For 6 crystals of space group P-4m2, the phonon-limited resistivity at 300 K, product of resistivity and mean free path, basal-plane Drude plasma energy and formation energy were calculated with r2SCAN using the unnamed plane-wave code. The results are tabulated below.

```
crystal     resistivity from phonons at 300 K (μΩ cm)  resistivity × mean free path (×10⁻¹⁶ Ω m²)  basal-plane Drude plasma energy (eV)  formation energy (eV/atom)
Zr2CuSb3                                           40                                        23.2                                 4.161                     -0.5308
Zr2AlSb3                                           31                                        22.8                                 4.466                     -0.6516
Zr2GaSb3                                           31                                        22.4                                 4.579                     -0.6636
Zr2PdSb3                                           40                                        20.0                                 4.600                     -0.6727
In2Ni2SnSb                                         16                                        14.9                                 5.192                     -0.1654
In2Cu2SnSb                                         11                                        12.6                                 6.497                      0.0158
```

The table showed a tendency for the phonon-limited resistivity at 300 K to be lower in crystals whose formation energy was higher. Against this tendency, the phonon-limited resistivity at 300 K of Zr2CuSb3 (40 μΩ cm) was higher than that of Zr2GaSb3 (31 μΩ cm), even though Zr2CuSb3 had the higher formation energy (-0.5308 eV/atom against -0.6636 eV/atom).